### Crystals of space group C2/m: calculated formation energy, density and mean nearest-neighbour distance

The following table reports calculated formation energy, density and mean nearest-neighbour distance for 7 crystals of space group C2/m, obtained with PBEsol in SIESTA.

| crystal | formation energy (eV/atom) | density (g/cm³) | mean nearest-neighbour distance (Å) |
|---|---|---|---|
| Si3SnO8 | -2.390 | 5.1 | 1.8115 |
| GaInO3 | -1.783 | 6.1 | 1.9188 |
| W3MoSi8 | -0.484 | 9.0 | 2.5975 |
| RhRu5 | 0.089 | 12.5 | 2.6420 |
| Hf3As4 | -0.858 | 9.3 | 2.6439 |
| TiMo2SnTe8 | -0.222 | 6.8 | 2.7536 |
| In3Ag2 | 0.029 | 8.8 | 2.9136 |

Of all entries, the density is highest for RhRu5, at 12.5 g/cm³, and lowest for Si3SnO8, at 5.1 g/cm³. In general, the density increases with the formation energy, so that a higher formation energy mostly goes along with a higher density. Comparing TiMo2SnTe8 and Hf3As4 shows a deviation from this behaviour, since TiMo2SnTe8 combines a higher formation energy (-0.222 eV/atom against -0.858 eV/atom) with a density that is lower (6.8 g/cm³ against 9.3 g/cm³).